For 9 point defects in crystals that contain gallium, the maximum atomic spin moment and maximum gap near the Fermi level were calculated with r2SCAN+rVV10 using the unnamed plane-wave code, and the results are given in the table.

```
crystal,crystal structure,defect,max. spin moment of an atom (μB),max. gap near the Fermi level (eV)
ScAl3Ga2N6,Cm,"N vacancy (site 2 of 6), cell of 35 atoms",0.067,1.916
Ga4CdO7,C2/c,"Ni-doped, cell of 24 atoms",1.959,1.444
AlGa3P4,P-43m,"Ni-doped, cell of 32 atoms",1.255,1.030
Ti2GaPt2Sb,I-42d,"V-doped, cell of 24 atoms",1.540,0.325
GaAs,zinc blende,"Fe-doped, cell of 32 atoms",3.495,0.391
GaBO3,R-3c,"Zn-doped, cell of 40 atoms",0.190,4.128
AlGa3O6,R3,"Zn-doped, cell of 40 atoms",0.126,3.961
Sc2AlGaO6,R3,"Al vacancy, cell of 39 atoms",0.491,4.442
GaInO3,P6_3/mmc,"Co-doped, cell of 40 atoms",2.958,0.652
```

- Across the table, a larger maximum gap near the Fermi level mostly coincides with a smaller maximum atomic spin moment.
- One deviation is seen for the Al vacancy in Sc2AlGaO6 compared with the N vacancy in ScAl3Ga2N6: the maximum gap near the Fermi level is larger for the Al vacancy in Sc2AlGaO6 (4.442 eV) than for the N vacancy in ScAl3Ga2N6 (1.916 eV), whereas the maximum atomic spin moment of the Al vacancy in Sc2AlGaO6 (0.491 μB) is larger than that of the N vacancy in ScAl3Ga2N6 (0.067 μB).
- Co-doped GaInO3 and V-doped Ti2GaPt2Sb likewise run counter to the trend, since for Co-doped GaInO3 a larger maximum gap near the Fermi level (0.652 eV versus 0.325 eV) is accompanied by a larger maximum atomic spin moment (2.958 μB versus 1.540 μB).
- A mean maximum gap near the Fermi level of 2.925 eV is obtained for the 5 crystals that contain oxygen, and one of 0.915 eV for the rest.